The following table covers 10 crystals that contain copper. It shows their calculated band gaps, obtained with G0W0@PBE in VASP. A different method, PBEsol, was used to relax the structures first. The mean atomic mass follows from the formula alone. No calculation of the crystal is needed for it.

| crystal | structure | band gap (eV) | mean atomic mass (u) |
|---|---|---|---|
| CuScO2 | R-3m | 3.555 | 35 |
| CuCSN | R3m | 3.204 | 30 |
| TaCu3Se3S | R3m | 2.348 | 80 |
| ScInCu2O4 | P-3m1 | 1.786 | 44 |
| AlGaCu2O4 | P-3m1 | 2.557 | 36 |
| NaCu3O2 | R-3m | 2.506 | 41 |
| CuAgB2H8 | P3m1 | 3.748 | 17 |
| GaInCu2O4 | P2/m | 1.706 | 47 |
| VCu3S4 | P-43m | 2.100 | 46 |
| ScCuS2 | P3m1 | 1.750 | 43 |

For the band gap, the two ends of the range are CuAgB2H8 and GaInCu2O4. CuAgB2H8 sits at the top with 3.748 eV, and GaInCu2O4 sits at the bottom with 1.706 eV. The mean atomic mass and the band gap tend to move in opposite directions. A crystal with a higher mean atomic mass usually has a smaller band gap. Not every pair fits. Compare TaCu3Se3S (mean atomic mass 80 u, band gap 2.348 eV) with ScCuS2 (mean atomic mass 43 u, band gap 1.750 eV). The mean atomic mass is higher for TaCu3Se3S, and yet the band gap is larger.